Below are 7 crystals that contain aluminium with their formation energy and volume per atom. All values were calculated in VASP 6.6.1 at the revTPSS level.

```
crystal,formation energy (eV/atom),volume per atom (Å³)
YAl3N4 (Cmmm),-1.209,10.0
LaScAl2O6 (Imm2),-3.297,10.3
YAl2InN4 (Cmmm),-0.701,11.5
ScAlGa2N4 (P-42m),-0.927,12.0
Cs2AlInH6 (Fm-3m),-0.149,16.6
Al4Pt (Ccce),-0.311,17.3
Al2Au (antifluorite),-0.343,18.0
```

Of all entries, Al2Au shows the largest volume per atom (18.0 Å³) and YAl3N4 the smallest (10.0 Å³). On the whole, crystals with a larger volume per atom also have a higher formation energy, though not without exception. Al2Au goes against this: its volume per atom is larger than that of Cs2AlInH6 (18.0 Å³ against 16.6 Å³), yet its formation energy of -0.343 eV/atom is lower than the -0.149 eV/atom of Cs2AlInH6. Taking only the 3 crystals that contain nitrogen gives a mean volume per atom of 11.2 Å³. All other entries give 15.6 Å³.